**Minimum direct gaps of crystals that contain oxygen**

This entry gives minimum direct gaps for 11 crystals that contain oxygen. The values come from PBE0+D3(BJ)-ATM calculations in the unnamed plane-wave code. The crystal structures come from an earlier relaxation with r2SCAN. The mean atomic mass is given for reference. It follows directly from the formula.

| crystal | structure | mean atomic mass (u) | minimum direct gap (eV) |
|---|---|---|---|
| Zr4GeO10 | Immm | 39.8 | 3.460 |
| SiGeO4 | P6_3mc | 27.5 | 7.071 |
| ZnGaIn3CdO8 | R3m | 51.4 | 3.530 |
| TiSiO4 | P6_3mc | 23.3 | 6.639 |
| LaYAl2O6 | R32 | 37.8 | 6.949 |
| NbVO5 | Cm | 32.0 | 4.324 |
| ZnAl3GaCdO8 | R3m | 32.6 | 5.380 |
| Zr4TiO10 | Immm | 38.2 | 4.226 |
| HfSiO4 | P6_3mc | 45.1 | 7.062 |
| TiO2 | P4_2/mnm | 26.6 | 4.144 |
| Zr4HfO10 | Immm | 46.9 | 5.886 |

- The mean atomic mass does not follow the minimum direct gap in any clear way in these data.
- For Zr4TiO10 and TiO2, the minimum direct gap is close (4.226 eV, 4.144 eV). The mean atomic mass is 38.2 u for Zr4TiO10 and 26.6 u for TiO2.
- The largest minimum direct gap is that of SiGeO4, at 7.071 eV. The smallest minimum direct gap is that of Zr4GeO10, at 3.460 eV.